## Change in volume per atom, maximum gap near the Fermi level and distance to the site's neighbours of point defects in crystals that contain gallium

The following table gives calculated values of change in volume per atom, maximum gap near the Fermi level and distance to the site's neighbours for 8 point defects in crystals that contain gallium. All calculations used PBEsol and were run in VASP 6.6.1.

<table>
<tr><th>crystal</th><th>crystal structure</th><th>defect</th><th>change in volume (%)</th><th>max. gap near the Fermi level (eV)</th><th>mean distance to neighbours (Å)</th></tr>
<tr><td>AlGa2In3N6</td><td>P3m1</td><td>11.1% Zn</td><td>-1.8</td><td>0.378</td><td>2.01</td></tr>
<tr><td>Zn2GaCuS4</td><td>I-42m</td><td>25% Br</td><td>10.7</td><td>0.401</td><td>2.64</td></tr>
<tr><td>GaAlAs2</td><td>F-43m</td><td>12.5% Sn</td><td>1.9</td><td>0.644</td><td>2.63</td></tr>
<tr><td>AlGa3In2N6</td><td>Cm</td><td>Sn-doped, cell of 24 atoms</td><td>1.0</td><td>0.875</td><td>2.09</td></tr>
<tr><td>Al5Ga3P8</td><td>P3m1</td><td>S-doped, cell of 32 atoms</td><td>0.1</td><td>1.156</td><td>2.43</td></tr>
<tr><td>Al5Ga3N8</td><td>P3m1</td><td>11.1% Pb</td><td>2.4</td><td>1.320</td><td>2.25</td></tr>
<tr><td>GaInO3</td><td>R-3</td><td>25% Si</td><td>-0.4</td><td>1.444</td><td>1.85</td></tr>
<tr><td>Ga2HgS4</td><td>I-4</td><td>10% Si, +1% biaxial strain in the (001) plane</td><td>0.0</td><td>1.621</td><td>2.15</td></tr>
</table>

The change in volume per atom and the distance to the site's neighbours tend to rise together: where the change in volume per atom is larger, the distance to the site's neighbours is usually larger too. The trend does not hold for every pair. Sn-doped AlGa3In2N6 has the larger change in volume per atom (1.0 % against 0.1 %), yet its distance to the site's neighbours is smaller than that of S-doped Al5Ga3P8 (2.09 Å against 2.43 Å).